### Calculated gap between filled and empty levels and defect formation energy of tellurium vacancies in crystals that contain tellurium

The gap between filled and empty levels and defect formation energy of 17 tellurium vacancies in crystals that contain tellurium were obtained from r2SCAN+D3(BJ) calculations performed with VASP and are collected in the table.

```
crystal      crystal structure                                       defect  gap between filled and empty levels (eV)  defect formation energy (eV)
AlGa2Te3                  C2/m  Te vacancy (next to 3 Ga), cell of 35 atoms                                      1.06                         2.762
In2TeSe                    R3m                 Te vacancy, cell of 27 atoms                                      0.74                         1.823
W2TeSe2S                  P3m1                 Te vacancy, cell of 23 atoms                                      0.66                         1.878
Ga7InTe3Se5               P3m1   Te vacancy (site 3 of 3), cell of 47 atoms                                      0.63                         0.680
ScSb3Te4Se2                 Pm   Te vacancy (site 2 of 4), cell of 29 atoms                                      0.57                         1.966
BiSb3Te6                    Cm   Te vacancy (site 5 of 6), cell of 29 atoms                                      0.48                         1.579
Bi3SbTe6                    Pm   Te vacancy (site 2 of 6), cell of 29 atoms                                      0.45                         2.047
Sb2Te2Se                    Cm   Te vacancy (site 1 of 4), cell of 29 atoms                                      0.45                         1.434
BiSb5Te9                    Cm   Te vacancy (site 6 of 9), cell of 29 atoms                                      0.35                         1.765
BiSb5Te6Se3                 Cm   Te vacancy (site 5 of 6), cell of 44 atoms                                      0.34                         1.710
Sb6Te8Se                    Cm   Te vacancy (site 4 of 5), cell of 29 atoms                                      0.30                         1.584
Bi4Te3Se3                  R3m   Te vacancy (site 1 of 3), cell of 29 atoms                                      0.30                         1.793
BiSb3Te3Se3                R3m   Te vacancy (site 3 of 3), cell of 29 atoms                                      0.23                         1.716
Al2Te3                      R3   Te vacancy (site 3 of 4), cell of 29 atoms                                      0.17                         2.823
Mo4Te3SeS4                P3m1   Te vacancy (site 2 of 3), cell of 35 atoms                                      0.04                         1.733
Mo2TeSeS2                 P3m1                 Te vacancy, cell of 23 atoms                                      0.00                         1.877
Sb2Te3                    R-3m   Te vacancy (6-fold site), cell of 34 atoms                                      0.00                         1.788
```

The defect formation energy ranges from 0.680 eV for the Te vacancy in Ga7InTe3Se5 to 2.823 eV for the Te vacancy in Al2Te3. No systematic dependence of the defect formation energy on the gap between filled and empty levels can be discerned from these data. For the 11 entries that contain selenium, the defect formation energy averages 1.654 eV. The remaining entries average 2.127 eV. Neutral defects are considered, with energies referred to exchange of atoms with the pure elements.